### A table of elastic constant C11, Poisson's ratio and density for crystals that contain nitrogen

The 13 crystals that contain nitrogen in the table were treated with PET-OMAD-S in UPET, and their elastic constant C11, Poisson's ratio and density are given as calculated. The calculations leave open whether each of these crystals can be made, and several exist only as theoretical structures.

| crystal | structure | C11 (GPa) | Poisson's ratio | density (g/cm³) |
|---|---|---|---|---|
| HfN | rock salt | 582.5 | 0.248 | 14.06 |
| ZrHfN2 | I4_1/amd | 560.4 | 0.260 | 10.68 |
| WMoN2 | P-3m1 | 546.9 | 0.257 | 12.93 |
| ZrHf2Nb2N5 | R3m | 436.2 | 0.274 | 10.55 |
| Sc4AlN5 | R-3m | 428.3 | 0.203 | 4.35 |
| ZrSiGe4N8 | R3m | 427.9 | 0.285 | 5.98 |
| Al2GaIn3N6 | P3m1 | 256.8 | 0.311 | 5.83 |
| Sc5AlN6 | P31m | 240.7 | 0.303 | 3.68 |
| TiAlN | I-4m2 | 238.3 | 0.335 | 4.23 |
| ScAl2InN4 | I-4 | 222.5 | 0.324 | 4.49 |
| Al4PN3 | P-43m | 216.3 | 0.302 | 2.97 |
| InBSbN | P3m1 | 171.7 | 0.310 | 6.37 |
| Al6AsPN4 | P3m1 | 161.8 | 0.359 | 3.35 |

The density ranges from 2.97 g/cm³ for Al4PN3 to 14.06 g/cm³ for HfN. Ordered by elastic constant C11, the crystals fall roughly into the same order of density. Compared with InBSbN, Sc4AlN5 has a higher elastic constant C11 (428.3 GPa against 171.7 GPa) but a lower density (4.35 g/cm³ against 6.37 g/cm³), contrary to the trend.